The table below lists the band gap and net spin moment per atom of 6 crystals of space group R3 that contain oxygen. I calculated all values with HSEsol in VASP. The crystal structures come from an earlier relaxation with PBE.

```
crystal	band gap (eV)	net moment per atom (μB)
SrMnFeSbO6	1.927	0.80
SrMnFeBiO6	2.311	0.80
MgTi2CoO6	3.678	0.30
Ti2MnNiO6	2.642	0.30
CeTaPb2O6	1.762	0.10
ZrFe2PbO6	2.733	0.00
```

No crystal in the table has a band gap above that of MgTi2CoO6 (3.678 eV) or below that of CeTaPb2O6 (1.762 eV). In this table, net spin moment per atom and band gap are not related in any clear way.